Runs with r2SCAN in GPAW give the effective electron mass, formation energy and band gap of 11 crystals that contain silicon shown below.

| crystal | structure | electron mass (mₑ) | formation energy (eV/atom) | band gap (eV) |
|---|---|---|---|---|
| ZrSi2C3 | P3m1 | 0.450 | -0.13 | 0.4 |
| Si5Ge7P16 | P1 | 0.375 | 0.07 | 0.5 |
| Si5Ge2SnC4 | R3 | 0.365 | 0.26 | 0.8 |
| Be2SiGeP4 | I-4 | 0.330 | -0.40 | 1.1 |
| MgCdSi2As2P2 | C2 | 0.417 | -0.36 | 1.6 |
| Zn4SiGeSn2N8 | P1 | 0.180 | -0.35 | 1.7 |
| Zr2SiGeO8 | Imm2 | 0.544 | -2.86 | 3.0 |
| HfSi2SnO8 | P2 | 0.491 | -2.62 | 4.4 |
| MgSiO3 | R-3c | 0.392 | -2.72 | 4.6 |
| SiGeO4 | Fmmm | 0.540 | -2.23 | 4.9 |
| ZrSiGeO6 | P2 | 0.689 | -2.66 | 5.2 |

Sorting by band gap roughly reverses the order by formation energy: the larger the band gap, the lower the formation energy, on the whole. Not every pair follows the rule. The band gap of SiGeO4 is larger than that of Zr2SiGeO8, 4.9 eV against 3.0 eV, yet its formation energy, -2.23 eV/atom, is higher than that of Zr2SiGeO8, -2.86 eV/atom. Another case: Si5Ge2SnC4 shows a larger band gap than ZrSi2C3 does (0.8 eV and 0.4 eV), and still its formation energy, at 0.26 eV/atom, is higher than the -0.13 eV/atom of ZrSi2C3. The largest band gap belongs to ZrSiGeO6 (5.2 eV), the smallest to ZrSi2C3 (0.4 eV).